# Results for films with (100) faces: mean nearest-neighbour distance and maximum atomic spin moment

Runs with LDA in VASP give the mean nearest-neighbour distance and maximum atomic spin moment of 7 films with (100) faces shown below.

<table>
<tr><th>crystal</th><th>crystal structure</th><th>film</th><th>mean nearest-neighbour distance (Å)</th><th>max. spin moment of an atom (μB)</th></tr>
<tr><td>Ni5Pd2(100)</td><td>C2/m</td><td>8.3 Å</td><td>2.4015</td><td>0.739</td></tr>
<tr><td>Ni2Pt(100)</td><td>I4/mmm</td><td>5.3 Å</td><td>2.3832</td><td>0.751</td></tr>
<tr><td>Cr3Fe2(100)</td><td>C2/m</td><td>11.4 Å</td><td>2.2572</td><td>1.229</td></tr>
<tr><td>CoRh(100)</td><td>Pmmn</td><td>7.8 Å</td><td>2.4217</td><td>1.676</td></tr>
<tr><td>FeCoNi(100)</td><td>C2/m</td><td>5.9 Å</td><td>2.3852</td><td>1.717</td></tr>
<tr><td>Co3Pd4(100)</td><td>C2/m</td><td>15.7 Å</td><td>2.4901</td><td>1.911</td></tr>
<tr><td>SmGa2Pd2(100)</td><td>I4/mmm</td><td>4.1 Å</td><td>2.5552</td><td>5.552</td></tr>
</table>

The mean nearest-neighbour distance ranges from 2.2572 Å for Cr3Fe2(100) to 2.5552 Å for SmGa2Pd2(100). Crystals with a larger mean nearest-neighbour distance tend to have a larger maximum atomic spin moment as well. Compare Ni5Pd2(100) with Cr3Fe2(100): the mean nearest-neighbour distance of Ni5Pd2(100) is larger at 2.4015 Å (against 2.2572 Å), but its maximum atomic spin moment of 0.739 μB is smaller than the 1.229 μB of Cr3Fe2(100).